**Table of defect formation energy and outward shift of the neighbours for point defects in crystals that contain aluminium**

We calculated the defect formation energy and outward shift of the neighbours of 14 point defects in crystals that contain aluminium with SevenNet-l3i5. The calculations were run in SevenNet. The results are in the table.

```
crystal       crystal structure                                                                                         defect  defect formation energy (eV)  mean outward shift of neighbours (Å)
Al3Ga2InP6                 P31m                                                            In-on-Al antisite, cell of 36 atoms                           0.9                                  0.14
Al2Ga3Sb3As2               Imm2                                                            Sb-on-As antisite, cell of 30 atoms                           0.5                                  0.12
AlF3                       Cmcm                                                      F vacancy (site 4 of 4), cell of 23 atoms                           6.8                                  0.05
AlRu                  CsCl type                                                                   Ru vacancy, cell of 31 atoms                           1.0                                  0.00
AlGa2As3                   P3m1                                              Al-on-Ga antisite (site 2 of 2), cell of 24 atoms                          −0.3                                 −0.01
AlGa4As5                    R3m                                              Al-on-Ga antisite (site 3 of 4), cell of 40 atoms                          −0.3                                 −0.01
Al4Ga3AsP6                  R3m                                     Al-on-Ga antisite (next to 1 As and 3 P), cell of 42 atoms                          −0.4                                 −0.01
Al5NiPt2Ru2                P4mm                                     Al vacancy (next to 6 Al, 4 Pt and 4 Ru), cell of 39 atoms                           2.9                                 −0.02
Al3GaO6                      R3                                                            Al-on-Ga antisite, cell of 40 atoms                          −3.0                                 −0.06
Sc3AlN4                    C2/m                                              Al-on-Sc antisite (site 1 of 2), cell of 32 atoms                           1.8                                 −0.08
AlGa4As4P                   R3m                                               P-on-As antisite (site 4 of 4), cell of 30 atoms                          −0.1                                 −0.08
GaAlN2                     P3m1  N vacancy (next to 1 Al and 3 Ga), +0.5% biaxial strain in the (0001) plane, cell of 35 atoms                           4.6                                 −0.15
Zn3AlInO6                   R3m                                                      O vacancy (site 6 of 6), cell of 32 atoms                           4.3                                 −0.17
LaAl2Pb2                  P-3m1                                                            Al-on-Pb antisite, cell of 30 atoms                          −0.5                                 −0.53
```

The In-on-Al antisite in Al3Ga2InP6 has the largest outward shift of the neighbours in the table, at 0.14 Å. The Al-on-Pb antisite in LaAl2Pb2 has the smallest outward shift of the neighbours, at −0.53 Å. The outward shift of the neighbours does not tell us much about the defect formation energy in this table. There is no clear pattern.

All defects here are neutral. The energies assume that atoms are exchanged with the pure elements.